Computed surface energy and work function for a set of films with (001) faces that contain ruthenium

Calculations with PBE in GPAW provided the surface energy and work function of 12 films with (001) faces that contain ruthenium, which are presented in the following table.

\begin{tabular}{lrrrr}
\hline
crystal & crystal structure & film & surface energy (J/m²) & work function (eV) \\
\hline
NiPd2RuGe2(001) & P-4m2 & 19.5 Å & 1.156 & 4.638 \\
Al3Ru2(001) & I4/mmm & 14.4 Å & 1.287 & 3.301 \\
Ru2Sb2TeS(001) & P2\_1 & 6.0 Å & 1.374 & 4.028 \\
Mg3Ru2(001) & P4\_132 & 5.2 Å & 1.406 & 3.888 \\
NiIrRu2Ge2(001) & P-4m2 & 12.5 Å & 1.498 & 4.553 \\
RuO2(001) & rutile & 6.2 Å & 1.572 & 4.537 \\
Cu2Ru(001) & I4/mmm & 17.5 Å & 1.607 & 4.718 \\
RuGe(001) & P2\_13 & 7.3 Å & 1.629 & 4.611 \\
RuSi(001) & P2\_13 & 9.5 Å & 2.069 & 4.590 \\
Ru2SiGe(001) & P2\_1 & 14.5 Å & 2.091 & 4.516 \\
TiRuSi(001) & Pnma & 7.2 Å & 2.411 & 3.624 \\
RhRu(001) & C2/m & 4.6 Å & 2.526 & 4.661 \\
\hline
\end{tabular}

Among the crystals in the table, RhRu(001) has the highest surface energy, at 2.526 J/m², and NiPd2RuGe2(001) has the lowest surface energy, at 1.156 J/m². For the crystals listed, work function and surface energy appear to be unrelated, at least in any clear way.